Calculated band gap, effective hole mass and effective electron mass of crystals that contain barium

Below are 8 crystals that contain barium. Their band gap, effective hole mass and effective electron mass were calculated using LDA (VWN) as implemented in FLEUR MaX-R8.1. The geometries used here come from an earlier relaxation with PBEsol. Unlike the other columns, the mean atomic mass comes straight from the formula rather than from the calculations. Band gaps calculated with LDA (VWN) are usually smaller than measured ones.

\begin{tabular}{lrrrrr}
\hline
crystal & structure & band gap (eV) & hole mass (mₑ) & mean atomic mass (u) & electron mass (mₑ) \\
\hline
BaLiAs & P-6m2 & 0.49 & 0.1 & 73 & 0.118 \\
Ba2ZrPbO6 & P4/mmm & 0.55 & 0.9 & 67 & 0.206 \\
BaMg2Sb2 & P-3m1 & 0.83 & 0.2 & 86 & 0.316 \\
BaAgSF & P4/nmm & 1.38 & 0.7 & 74 & 0.340 \\
BaF2 & fluorite & 6.58 & 3.5 & 58 & 0.478 \\
BaCuSF & P4/nmm & 1.46 & 0.8 & 63 & 0.488 \\
BaHfAl2O6 & P4/mmm & 2.04 & 2.2 & 47 & 0.526 \\
BaO2 & I4/mmm & 2.05 & 2.6 & 56 & 0.560 \\
\hline
\end{tabular}

In most cases a crystal with a larger band gap also has a larger effective hole mass. One exception is BaAgSF, whose band gap of 1.38 eV is larger than the 0.55 eV of Ba2ZrPbO6, whilst its effective hole mass, 0.7 mₑ, is smaller than 0.9 mₑ.

Averaged over the 3 crystals that contain fluorine, the band gap is 3.14 eV. For the others it is 1.19 eV. The band gap ranges from 0.49 eV for BaLiAs to 6.58 eV for BaF2.